## Computed mean nearest-neighbour distance and surface energy for a set of films with (100) faces

For 15 films with (100) faces, we report the mean nearest-neighbour distance and surface energy as obtained from calculations with PET-OMat-S, run in UPET.

| crystal | crystal structure | film | mean nearest-neighbour distance (Å) | surface energy (J/m²) |
|---|---|---|---|---|
| HfO2(100) | P4_2/nmc | 10.8 Å | 2.0307 | 0.98 |
| Fe2SiGe(100) | P2_1 | 9.1 Å | 2.3446 | 1.52 |
| Fe2Co5(100) | C2/m | 4.1 Å | 2.3464 | 2.33 |
| P3N5(100) | Imm2 | 5.2 Å | 1.5816 | 1.73 |
| ZnAl4Pd(100) | I422 | 9.3 Å | 2.5524 | 0.92 |
| In3SbP2(100) | I-4m2 | 4.3 Å | 2.5688 | 0.37 |
| Al2O3(100) | C2/m | 17.4 Å | 1.7998 | 0.62 |
| SrCaTi2O6(100) | I-42m | 10.8 Å | 1.9927 | 0.79 |
| FeTeS(100) | Pmn2_1 | 3.6 Å | 2.2235 | 0.58 |
| Co2C(100) | Pnnm | 10.8 Å | 1.8856 | 2.25 |
| NiSi2P3(100) | Imm2 | 10.5 Å | 2.2233 | 0.81 |
| TaWN2(100) | Imm2 | 4.3 Å | 2.1049 | 2.28 |
| Cu2GeSe2S(100) | Cmc2_1 | 17.3 Å | 2.3119 | 0.14 |
| Zn5Se2S3(100) | C2 | 8.6 Å | 2.2927 | 0.72 |
| HfGeO4(100) | Cmmm | 9.8 Å | 1.9204 | 0.91 |

No clear trend connects the surface energy with the mean nearest-neighbour distance here. Although the surface energy of ZnAl4Pd(100) is close to that of HfGeO4(100), at 0.92 J/m² compared with 0.91 J/m², the two crystals have clearly different mean nearest-neighbour distances, 2.5524 Å for ZnAl4Pd(100) and 1.9204 Å for HfGeO4(100).